Table of volume per atom, maximum atomic spin moment, degree of spin polarisation near the Fermi level and maximum zone-centre phonon frequency without LO shift for crystals of space group P4/nmm

Using the unnamed code with PBEsol, volume per atom, maximum atomic spin moment, degree of spin polarisation near the Fermi level and maximum zone-centre phonon frequency without LO shift were calculated for 8 crystals of space group P4/nmm. The table gives the results.

| crystal | volume per atom (Å³) | max. spin moment of an atom (μB) | degree of spin polarisation (%) | max. phonon at Γ, no LO shift (cm⁻¹) |
|---|---|---|---|---|
| Gd2BiN | 23.3 | 6.9 | 60.20 | 496 |
| MnInGe | 16.8 | 2.2 | 10.49 | 245 |
| MgMnGe | 15.7 | 2.0 | 16.41 | 296 |
| MnZnGe | 14.1 | 1.9 | 15.41 | 285 |
| YMnSi | 17.7 | 1.9 | 38.64 | 365 |
| LaMnAs | 19.9 | 1.3 | 76.64 | 278 |
| ThCo2Sn2 | 19.0 | 0.7 | 2.71 | 272 |
| VAu | 15.0 | 0.4 | 10.80 | 217 |

At 496 cm⁻¹, the maximum zone-centre phonon frequency without LO shift of Gd2BiN is the highest in the set, while VAu sits at the bottom with 217 cm⁻¹. Broadly, where the maximum zone-centre phonon frequency without LO shift is higher, the degree of spin polarisation near the Fermi level is higher too. Not every pair fits. MgMnGe has 296 cm⁻¹ for the maximum zone-centre phonon frequency without LO shift and LaMnAs has 278 cm⁻¹, but the degree of spin polarisation near the Fermi level of MgMnGe (16.41 %) is lower than that of LaMnAs (76.64 %). Here too the tendency breaks down. With 272 cm⁻¹, ThCo2Sn2 has a higher maximum zone-centre phonon frequency without LO shift than VAu (217 cm⁻¹). Its degree of spin polarisation near the Fermi level of 2.71 % is nonetheless lower than the 10.80 % found for VAu.